Crystals of space group Cm that contain selenium: calculated density, formation energy and volume per atom

I ran PBE+D3(BJ) calculations in VASP for 8 crystals of space group Cm that contain selenium, and the table below gives the density, formation energy and volume per atom that came out of them. The mean atomic mass is listed only for reference, since it follows from the formula rather than from the calculations.

```
crystal,density (g/cm³),formation energy (eV/atom),volume per atom (Å³),mean atomic mass (u)
Al3Ga2InSe4S2,4.076,-0.653,24.3,59.60
Al2GaInTeSe3,4.619,-0.516,27.1,75.38
In4Se3S,5.296,-0.501,28.5,91.03
VMo2Se2S4,5.556,-0.886,17.6,58.78
In3Sb3Te5Se4,6.439,-0.259,28.6,110.91
InSbTe2Se,6.455,-0.230,29.4,114.15
InSb3Te5Se,6.596,-0.123,30.1,119.71
W2Mo2Se3S5,7.251,-0.842,18.3,79.73
```

If you rank the crystals by formation energy and then by volume per atom, you get the same ranking both times. The 3 crystals that contain antimony have a mean formation energy of -0.204 eV/atom, while the others average -0.680 eV/atom.